## Results for crystals that contain selenium: formation energy, longitudinal speed of sound, Young's modulus and Debye temperature

The formation energy, longitudinal speed of sound, Young's modulus and Debye temperature of 9 crystals that contain selenium are listed below. They were computed with GPAW, using PBEsol.

```
crystal,structure,formation energy (eV/atom),longitudinal speed of sound (km/s),Young's modulus (GPa),elastic Debye temperature (K)
MgScSe2I,I-4m2,-1.23,3.875,35.3,194.73
CdHg2Se3,Cmc2_1,-0.34,3.115,38.4,152.46
CdSe3C,R-3c,0.27,3.543,40.0,197.61
InCd2AgSe4,I-42m,-0.47,3.586,41.2,179.59
Mg3HgSe2S2,P3m1,-1.01,4.233,42.4,222.89
LiGaSe2,I-42d,-0.88,3.829,43.2,231.24
RbBiSe2,R-3m,-0.78,3.216,50.3,191.42
Ba4Se3O,Pm-3m,-1.97,3.884,63.5,230.45
Ca4SeO3,Pm-3m,-2.40,6.752,139.9,519.63
```

As a tendency, the formation energy is lower in crystals whose longitudinal speed of sound is higher. This does not hold for every pair. CdSe3C does not fit the pattern when set beside CdHg2Se3. Its longitudinal speed of sound is higher (3.543 km/s against 3.115 km/s). Its formation energy is higher (0.27 eV/atom against -0.34 eV/atom). The 3 crystals that contain cadmium have a mean formation energy of -0.18 eV/atom. For the others, the mean is -1.38 eV/atom.